Below are 10 crystals that contain phosphorus with their density, density of states near the Fermi level and mean nearest-neighbour distance. The values come from vdW-DF-cx calculations run in SIESTA.

```
crystal           density (g/cm³)  DOS within 0.2 eV of the Fermi level (states/eV per atom)  mean nearest-neighbour distance (Å)
KP3 (I4/mcm)                 1.20                                                      2.595                                 2.50
WMoP2Br2 (P-6m2)             7.56                                                      0.947                                 2.55
VP2 (P6/mmm)                 4.79                                                      0.898                                 2.47
Co2PI (P-6m2)                7.23                                                      0.817                                 2.41
BaRh2P2 (I4/mmm)             6.90                                                      0.665                                 2.56
SrRh2P2 (I4/mmm)             6.53                                                      0.637                                 2.54
TaP (P-62m)                  9.92                                                      0.353                                 2.43
In2PN (R3m)                  5.50                                                      0.130                                 2.29
Al3PN2 (P3m1)                2.88                                                      0.122                                 1.98
InBP2 (R3m)                  4.22                                                      0.073                                 2.14
```

Crystals with a larger mean nearest-neighbour distance tend to have a higher density of states near the Fermi level as well. BaRh2P2 and KP3 go against this. Although BaRh2P2 has the larger mean nearest-neighbour distance of the two (2.56 Å and 2.50 Å), its density of states near the Fermi level of 0.665 states/eV per atom is lower than the 2.595 states/eV per atom of KP3. The mean nearest-neighbour distance is largest for BaRh2P2, at 2.56 Å, and smallest for Al3PN2, at 1.98 Å.